## Computed values of maximum atomic spin moment and gap between filled and empty levels for titanium-doped crystals

Listed below are 6 titanium-doped crystals with their maximum atomic spin moment and gap between filled and empty levels. The values were calculated in the unnamed plane-wave code at the r2SCAN level. Before these calculations, all structures had been relaxed with PBEsol.

\begin{tabular}{lrrrr}
\hline
crystal & crystal structure & defect & max. spin moment of an atom (μB) & gap between filled and empty levels (eV) \\
\hline
KInTe2 & I4/mcm & Ti-doped, cell of 32 atoms & 0.8 & 0.421 \\
InCuSe2 & I-42d & Ti-doped, cell of 32 atoms & 0.8 & 0.000 \\
GaIn3P4 & Amm2 & Ti-doped, cell of 32 atoms & 0.7 & 0.220 \\
AlGaO3 & Cm & Ti-doped, cell of 30 atoms & 0.6 & 0.495 \\
ScAl2Ga3As6 & P31m & Ti-doped, cell of 36 atoms & 0.6 & 0.000 \\
Ba2LaNbO6 & C2/m & Ti-doped, cell of 40 atoms & 0.5 & 0.205 \\
\hline
\end{tabular}

The maximum atomic spin moments did not follow the gaps between filled and empty levels in any clear way.